Calculation setup: PBE, code SIESTA 5.4.2. The table gives density and formation energy for 12 crystals that contain antimony. Mean atomic mass comes from the formula alone, not from the calculations.

```
crystal         structure  mean atomic mass (u)  density (g/cm³)  formation energy (eV/atom)
AgSb3          Cu3Au type                   118             7.50                       0.291
Ge3Sb5               P4mm                   103             6.10                       0.157
Sb5As3                 Cm                   104             5.86                       0.037
Cu2Ag10Sn3Sb           Pm                   105             9.35                       0.033
In4SbAs2N              Pm                    93             5.60                      -0.036
In5Sb4P               R3m                   109             5.20                      -0.124
Ga5Sb4P               R3m                    87             5.02                      -0.174
AlGaSbAs               Pc                    73             4.51                      -0.288
Al4In4SbAs3P4          Cm                    65             4.12                      -0.335
ScGeSbSe4            Cmme                    79             5.10                      -0.675
Al2Ga4SbN5           P3m1                    44             5.09                      -0.720
La4Sb3P             Pm-3m                   119             5.91                      -1.283
```

Mean atomic mass tends to follow density: the entries with a higher density mostly show a higher mean atomic mass. Compare Ge3Sb5 with In5Sb4P: density 6.10 g/cm³ against 5.20 g/cm³, so Ge3Sb5 has the higher density. Its mean atomic mass, 103 u, is still lower than the 109 u of In5Sb4P. Why is In5Sb4P less dense than Ge3Sb5 with heavier atoms? The volume per atom is 34.89 Å³ for In5Sb4P and 28.12 Å³ for Ge3Sb5, and density is mean atomic mass over that volume. The volume term wins. ScGeSbSe4 and Al2Ga4SbN5 have nearly the same density (5.10 g/cm³ and 5.09 g/cm³) but clearly different mean atomic mass (79 u and 44 u). Mean density: 4.57 g/cm³ for the 3 crystals that contain aluminium, 6.18 g/cm³ for the remaining ones. The density of Cu2Ag10Sn3Sb is the highest in the set (9.35 g/cm³), and that of Al4In4SbAs3P4 is the lowest (4.12 g/cm³). Whether every crystal listed can be made is not something these calculations tell you. Some are known only as calculated structures.